**Crystals that contain carbon: densities of states near the Fermi level**

Calculations with PBEsol in PySCF 2.15.1 gave the densities of states near the Fermi level of 8 crystals that contain carbon, which are collected in the table. Mean atomic masses follow from the formulas alone and are not part of the computed results.

| crystal | mean atomic mass (u) | DOS within 0.2 eV of the Fermi level (states/eV per atom) |
|---|---|---|
| GaCuC (half-Heusler) | 48 | 0.038 |
| Ge7C (P3m1) | 65 | 0.072 |
| GeSn4C3 (Amm2) | 73 | 0.101 |
| SiC (NiAs type) | 20 | 0.118 |
| SiGePbC (P3m1) | 80 | 0.122 |
| Zr4CN3 (Pm-3m) | 52 | 0.286 |
| V2C (P-3m1) | 38 | 0.521 |
| ZnCo3C (Pm-3m) | 51 | 0.739 |

The density of states near the Fermi level ranges from 0.038 states/eV per atom for GaCuC to 0.739 states/eV per atom for ZnCo3C. In this table the density of states near the Fermi level and the mean atomic mass show no clear relation. Of the crystals listed, 3 contain germanium. Their mean density of states near the Fermi level is 0.098 states/eV per atom, while that of the others is 0.340 states/eV per atom.